Calculated change in volume per atom, distance to the site's neighbours and maximum gap near the Fermi level of point defects in crystals that contain tungsten

This table lists 8 point defects in crystals that contain tungsten together with their change in volume per atom, distance to the site's neighbours and maximum gap near the Fermi level, each computed with r2SCAN+D3(BJ)-ATM as implemented in the unnamed plane-wave code.

```
crystal   crystal structure                      defect  change in volume (%)  mean distance to neighbours (Å)  max. gap near the Fermi level (eV)
HfW2O8                P-3m1  Ta-doped, cell of 33 atoms                   0.3                            1.846                                 4.1
ZnWO4                  P2/c  Mo-doped, cell of 24 atoms                  -0.1                            1.946                                 3.0
MgWO4                  P2/c  Cu-doped, cell of 24 atoms                  -0.2                            2.077                                 1.6
CaWO4                I4_1/a  Mg-doped, cell of 24 atoms                  -4.1                            2.328                                 4.3
WMoS4                 P-6m2                     11.1% V                  -0.8                            2.348                                 1.0
W2SeS3                 P3m1   P-doped, cell of 24 atoms                  -0.9                            2.419                                 0.8
WMo3S8                   Cm  Sc-doped, cell of 48 atoms                   0.7                            2.507                                 0.3
WMo3SeS7               P3m1  Cl-doped, cell of 48 atoms                  -0.1                            2.522                                 0.7
```

In broad terms, the maximum gap near the Fermi level tends to be smaller where the distance to the site's neighbours is larger. Mg-doped CaWO4 and Mo-doped ZnWO4 run counter to this tendency. The distance to the site's neighbours of Mg-doped CaWO4 (2.328 Å) exceeds that of Mo-doped ZnWO4 (1.946 Å), whereas the maximum gap near the Fermi level of Mg-doped CaWO4 (4.3 eV) is larger than that of Mo-doped ZnWO4 (3.0 eV). Among the 4 crystals that contain sulfur, the mean maximum gap near the Fermi level is 0.7 eV. The remaining crystals have a mean of 3.2 eV.